### Computed band gap and maximum atomic spin moment for crystals that contain iron

Using GPAW 26.7.0 at the LDA+U level, I obtained the band gap and maximum atomic spin moment of 12 crystals that contain iron, as listed below. I took the crystal structures from earlier relaxations with PBE.

<table>
<tr><th>crystal</th><th>band gap (eV)</th><th>max. spin moment of an atom (μB)</th></tr>
<tr><td>Ga2FeF9 (P-3m1)</td><td>3.3</td><td>4.261</td></tr>
<tr><td>InFeBi2O6 (R3)</td><td>2.0</td><td>4.134</td></tr>
<tr><td>Fe2SbAsO6 (R3m)</td><td>1.5</td><td>4.133</td></tr>
<tr><td>Fe2OF3 (Cmcm)</td><td>0.0</td><td>4.062</td></tr>
<tr><td>FeRuSb2O6 (R3)</td><td>0.0</td><td>4.003</td></tr>
<tr><td>LaTiFe2O6 (P3m1)</td><td>0.0</td><td>3.966</td></tr>
<tr><td>TaFePb2Se6 (Fm-3m)</td><td>0.0</td><td>3.668</td></tr>
<tr><td>Ti2FeRuO6 (R3)</td><td>0.5</td><td>3.605</td></tr>
<tr><td>CdFeO2 (Pmmm)</td><td>0.0</td><td>3.598</td></tr>
<tr><td>NaNb2FeO6 (P4/mmm)</td><td>0.0</td><td>3.491</td></tr>
<tr><td>Li4FeCuO4 (P2/m)</td><td>0.0</td><td>3.476</td></tr>
<tr><td>LaFeBiO (P4/nmm)</td><td>0.0</td><td>3.283</td></tr>
</table>

I find the largest maximum atomic spin moment for Ga2FeF9 (4.261 μB) and the smallest for LaFeBiO (3.283 μB). In most cases, the crystal with the larger maximum atomic spin moment also has the larger band gap. Not every pair follows this. For Fe2OF3 the maximum atomic spin moment is 4.062 μB and for Ti2FeRuO6 it is 3.605 μB, so Fe2OF3 has the larger maximum atomic spin moment, yet the band gap of Fe2OF3, 0.0 eV, is smaller than that of Ti2FeRuO6, 0.5 eV.